### Films with (010) faces that contain oxygen, mean nearest-neighbour distance, band gap and ionisation energy

The following 11 films with (010) faces that contain oxygen are listed with their mean nearest-neighbour distance, band gap and ionisation energy, as calculated in the unnamed code with PBEsol.

```
crystal,crystal structure,film,mean nearest-neighbour distance (Å),band gap (eV),ionisation energy (eV)
Cs2CuAuO2(010),C2/m,5.8 Å,2.17,0.92,2.1
CaO2(010),C2/c,5.3 Å,1.74,1.75,3.1
AlIn2Cu3O6(010),C2/m,4.7 Å,1.86,0.33,4.3
MgZnO2(010),Pmc2_1,11.2 Å,1.93,1.74,5.2
TiSiN2O(010),Cc,5.8 Å,1.69,1.98,5.3
Li3Al2GaO6(010),C2/m,12.8 Å,1.91,3.49,6.0
SrW2O6(010),C2/m,4.4 Å,1.88,2.50,6.4
Ga2O3(010),Pbcn,5.0 Å,1.88,1.26,6.6
AlGaO3(010),Cc,8.4 Å,1.73,3.08,7.2
NbGaO4(010),Cmmm,13.4 Å,1.94,1.89,7.2
MgTa2O6(010),Pmn2_1,11.0 Å,1.90,3.62,7.3
```

Mean nearest-neighbour distance and band gap show no clear relation in this table. The mean nearest-neighbour distance of CaO2(010) (1.74 Å) is close to that of AlGaO3(010) (1.73 Å). Their band gaps differ clearly: 1.75 eV against 3.08 eV.